The table below lists the surface energy, electron affinity, ionisation energy and mean nearest-neighbour distance of 6 films with (11-20) faces that contain sulfur, all calculated with LDA in Quantum ESPRESSO.

| crystal | crystal structure | film | surface energy (J/m²) | electron affinity (eV) | ionisation energy (eV) | mean nearest-neighbour distance (Å) |
|---|---|---|---|---|---|---|
| ZnS(11-20) | R3m | 7.5 Å | 0.6 | 3.686 | 6.299 | 2.24 |
| MgZn3CdS5(11-20) | R3m | 3.8 Å | 0.5 | 3.796 | 6.290 | 2.25 |
| Zn5Se2S3(11-20) | R3m | 5.7 Å | 0.6 | 3.770 | 6.100 | 2.28 |
| CdHgSeS(11-20) | R3m | 6.3 Å | 0.4 | 4.622 | 5.688 | 2.49 |
| Hg3TeS2(11-20) | P3m1 | 6.4 Å | 0.3 | 4.730 | 5.445 | 2.52 |
| Cd5Te4S(11-20) | R3m | 6.7 Å | 0.4 | 4.087 | 5.497 | 2.66 |

The electron affinity ranges from 3.686 eV for ZnS(11-20) up to 4.730 eV for Hg3TeS2(11-20). The electron affinity and the surface energy tend to move in opposite directions: a larger electron affinity mostly goes with a lower surface energy. Of the crystals in the table, 3 contain zinc. Their electron affinity averages 3.751 eV, against 4.480 eV for the others.